Density and volume per atom of crystals that contain carbon

Calculated values (PBE, VASP 6.6.1) of the density and volume per atom are listed for 9 crystals that contain carbon. The mean atomic mass is not a calculated result. It follows from the formula.

```
crystal              density (g/cm³)  mean atomic mass (u)  volume per atom (Å³)
Mg3CO (Cmme)                    2.36                    20                 14.18
Hf2Ti3C2N3 (I4/mmm)             8.65                    57                 10.88
HfNbC2 (Fd-3m)                 10.35                    74                 11.84
TaMoCN (P4/mmm)                11.80                    76                 10.65
Ta5NbC6 (Pmmm)                 13.18                    89                 11.23
Zr3VC2N2 (R-3m)                 6.75                    47                 11.59
HfTiC2 (R3m)                    7.10                    63                 14.64
LiAgC12 (P6/mmm)                2.35                    18                 13.05
Si3GeSn2C4 (P3m1)               4.94                    44                 14.88
```

Range of the volume per atom: from 10.65 Å³ for TaMoCN to 14.88 Å³ for Si3GeSn2C4. The density tends to be lower where the volume per atom is larger. This does not hold for HfTiC2 and LiAgC12. The volume per atom of HfTiC2, 14.64 Å³, exceeds the 13.05 Å³ of LiAgC12, but the density of HfTiC2 is higher: 7.10 g/cm³ against 2.35 g/cm³. Mean atomic mass: 63 u for HfTiC2, 18 u for LiAgC12. Since density equals mean atomic mass over volume per atom, the heavier atoms of HfTiC2 make it denser than LiAgC12 despite its larger volume per atom. Average volume per atom of the 3 crystals that contain nitrogen: 11.04 Å³. Of the others: 13.30 Å³. The calculations say nothing about whether every one of these crystals can be made. Some have only been described on paper.